### Calculated band gap, electron affinity and ionisation energy of films with (100) faces

Calculations with LDA in CP2K 2026.2 were carried out for 12 films with (100) faces. The table gives the resulting band gap, electron affinity and ionisation energy. The geometries were not relaxed in these calculations but taken from an earlier relaxation with PBEsol.

```
crystal,crystal structure,film,band gap (eV),electron affinity (eV),ionisation energy (eV)
MgSiO3(100),C2/m,12.3 Å,4.48,3.722,8.200
ScGaO3(100),C2/m,18.8 Å,3.40,3.437,6.841
Na3VO4(100),I-42m,10.0 Å,2.49,2.913,5.407
InCu3O2(100),P2,4.5 Å,0.18,5.087,5.269
GaInP2(100),Pmn2_1,4.0 Å,1.90,3.970,5.870
Pb5Te2Se3(100),C2/m,6.4 Å,0.76,4.132,4.895
GaAlN2(100),Pmn2_1,4.7 Å,1.64,4.121,5.757
ZrO2(100),Pca2_1,7.9 Å,3.46,4.246,7.732
Al2Ga2AsP2Cl3(100),–,"10 Å, As at the surface",1.22,4.256,5.472
GaIn3Te4(100),I-42m,8.3 Å,0.41,4.715,5.124
AlGa2SbAs2(100),Pmn2_1,8.2 Å,0.85,4.168,5.020
Zn3CdHgSe5(100),Imm2,8.2 Å,1.17,4.341,5.513
```

The highest ionisation energy in the table belongs to MgSiO3(100), at 8.200 eV. The lowest belongs to Pb5Te2Se3(100), at 4.895 eV. On the whole, the band gap is larger where the ionisation energy is higher, though the tendency is not strict.

InCu3O2(100) and Pb5Te2Se3(100) run against this tendency. InCu3O2(100) has the higher ionisation energy of the two (5.269 eV against 4.895 eV), yet its band gap is smaller (0.18 eV against 0.76 eV). For the 5 entries that contain oxygen, the ionisation energy averages 6.690 eV. The remaining entries average 5.379 eV.